### Band gap and effective hole mass across crystals of space group Imm2

The table below collects the band gap and effective hole mass for 8 crystals of space group Imm2, computed with mBJ in VASP. Before any of these calculations, the crystal structures had been relaxed with PBEsol, which is another method.

\begin{tabular}{lrr}
\hline
crystal & band gap (eV) & hole mass (mₑ) \\
\hline
GaIn2AsP2 & 1.6 & 0.2 \\
YScAl2O6 & 5.0 & 1.5 \\
YScGaN3 & 1.9 & 0.6 \\
HfSi2SnO8 & 4.7 & 1.8 \\
YScAlN3 & 1.5 & 0.5 \\
Mg2Zn3O5 & 3.2 & 1.5 \\
Al2GaAs3 & 2.2 & 0.3 \\
In2BAsP2 & 1.0 & 0.2 \\
\hline
\end{tabular}

Averaging the effective hole mass over the 3 crystals that contain oxygen gives 1.6 mₑ. Over the others it gives 0.4 mₑ. Broadly, crystals with a larger band gap also have a larger effective hole mass, though not every pair follows this. One exception is GaIn2AsP2 against YScAlN3: GaIn2AsP2 has the larger band gap (1.6 eV against 1.5 eV), yet its effective hole mass is smaller, 0.2 mₑ against 0.5 mₑ.